Table of substitution energy and change in volume per atom: lanthanum-doped crystals

For 9 lanthanum-doped crystals, the substitution energy and change in volume per atom were calculated with r2SCAN using the unnamed code, and the table gives the results.

| crystal | crystal structure | defect | substitution energy (eV) | change in volume (%) |
|---|---|---|---|---|
| AcBa3 | P6_3/mmc | La-doped, cell of 24 atoms | 0.22 | −2.3 |
| ThSiO4 | I4_1/amd | La-doped, cell of 48 atoms | 4.00 | 0.6 |
| Th5Bi3 | P6_3/mcm | La-doped, cell of 32 atoms | −0.48 | −0.1 |
| YAl2 | cubic Laves | La-doped, cell of 24 atoms | 0.38 | 1.4 |
| YB2C2 | P4/mbm | La-doped, cell of 40 atoms | 0.39 | 1.9 |
| ThCu2Si2 | I4/mmm | La-doped, cell of 25 atoms | −0.18 | 0.6 |
| Y2O3 | P-3m1 | La-doped, cell of 45 atoms | 0.61 | 1.2 |
| Ce2ZrS6 | P-3m1 | La-doped, cell of 36 atoms | 0.15 | 0.8 |
| TaIrO4 | Pmn2_1 | La-doped, cell of 24 atoms | −1.72 | 6.0 |

La-doped ThSiO4 has the highest substitution energy, 4.00 eV, while La-doped TaIrO4 has the lowest, −1.72 eV. Across the table, the change in volume per atom says little about the substitution energy. All defects are neutral, with energies given for atoms exchanged with the pure elements.